Here we report calculated minimum direct gap and density for 10 crystals that contain oxygen. All values come from vdW-DF-cx calculations run in VASP.

| crystal | minimum direct gap (eV) | density (g/cm³) |
|---|---|---|
| SiO2 (CdI2 type) | 6.5 | 3.4 |
| NaZnCO3F (P-6m2) | 2.0 | 3.5 |
| TiO2 (I4_1/amd) | 2.4 | 3.9 |
| SrTiSeO2 (Pmm2) | 1.2 | 4.7 |
| TiGeO3 (cubic perovskite) | 2.1 | 4.9 |
| ZnO (wurtzite) | 0.8 | 5.7 |
| HfSi2GeO8 (Imm2) | 2.8 | 6.4 |
| TaInGe2O6 (P4/mmm) | 1.6 | 6.7 |
| ZnO (rock salt) | 2.2 | 6.9 |
| ThO2 (fluorite) | 4.5 | 10.1 |

The minimum direct gap and the density vary largely independently of each other across the table. Looking at the minimum direct gap, the largest value belongs to SiO2 (6.5 eV) and the smallest to ZnO (wurtzite) (0.8 eV).